The table gives calculated band gaps for 7 crystals of space group Amm2 that contain oxygen. The calculations were done in CP2K at the LDA level. We did not relax the structures in this step. They had already been relaxed with PBEsol. We did not need any calculation for the mean atomic mass, because it comes straight from the formula.

```
crystal     band gap (eV)  mean atomic mass (u)
MgHg3O4               0.0                    86
MgCd3O4               0.2                    53
Cd2SeSO8              2.0                    39
KYTi2O6               2.1                    32
MgTiGeO5              2.6                    28
Al4SiSnO10            3.6                    26
KTi2AlO6              2.9                    26
```

The band gap ranges from 0.0 eV for MgHg3O4 up to 3.6 eV for Al4SiSnO10. When we compare the band gap with the mean atomic mass, we see that a larger band gap usually comes with a lower mean atomic mass. For the 3 crystals in the table that contain magnesium, the mean band gap comes to 0.9 eV. For all the others it is 2.6 eV.

Compared with measured band gaps, those from LDA are usually on the small side. Whether all of these crystals can be made is not something these calculations answer, and a few exist only on paper.